Table of ionisation energy and mean nearest-neighbour distance for single layers

For 10 single layers, the ionisation energy and mean nearest-neighbour distance were calculated with PBEsol, using VASP, and are listed below.

| crystal | ionisation energy (eV) | mean nearest-neighbour distance (Å) |
|---|---|---|
| SnS | 4.45 | 2.557 |
| Bi2Sb2Te5Se | 5.18 | 2.970 |
| PbP | 5.29 | 2.626 |
| GeAsSe | 5.68 | 2.396 |
| CdGeI4 | 5.84 | 2.977 |
| ZrHf2Se3S3 | 5.86 | 2.567 |
| GeSnSe3S | 5.87 | 2.536 |
| Ga4Se3S | 5.95 | 2.407 |
| MgHgBr4 | 6.88 | 2.704 |
| Bi2BrClO2 | 7.23 | 2.574 |

Within this table, knowing the mean nearest-neighbour distance of a crystal does not indicate its ionisation energy. Bi2BrClO2 shows the highest ionisation energy in the table, 7.23 eV. The lowest ionisation energy, 4.45 eV, belongs to SnS. A similar mean nearest-neighbour distance does not imply a similar ionisation energy: SnS has 2.557 Å and 4.45 eV, ZrHf2Se3S3 has 2.567 Å and 5.86 eV.